### Computed density, formation energy and mean nearest-neighbour distance for crystals of space group P-6m2

This table brings together 9 crystals of space group P-6m2 and reports their density, formation energy and mean nearest-neighbour distance, which we compute with r2SCAN in VASP 6.6.1.

| crystal | density (g/cm³) | formation energy (eV/atom) | mean nearest-neighbour distance (Å) |
|---|---|---|---|
| SiCO4 | 2.167 | -1.779 | 1.4217 |
| Na2TaZnO4 | 5.388 | -2.011 | 2.0217 |
| ZnCd3O4 | 6.630 | -1.244 | 2.1844 |
| TiCo6Si3Ge3 | 7.492 | -0.337 | 2.3582 |
| Al6CoNi | 4.179 | -0.344 | 2.4166 |
| Ni4GeSn | 9.343 | -0.135 | 2.4200 |
| Al6CoPt | 5.853 | -0.458 | 2.4448 |
| CoRu7 | 11.991 | 0.051 | 2.6114 |
| Sc7Ti | 3.163 | 0.047 | 3.1562 |

At the top of the range in formation energy stands CoRu7 with 0.051 eV/atom. At the bottom stands Na2TaZnO4 with -2.011 eV/atom. The table shows a tendency for the formation energy to increase along with the mean nearest-neighbour distance. Al6CoPt and TiCo6Si3Ge3 run against this trend: Al6CoPt has the larger mean nearest-neighbour distance (2.4448 Å against 2.3582 Å), yet its formation energy is lower, -0.458 eV/atom against -0.337 eV/atom.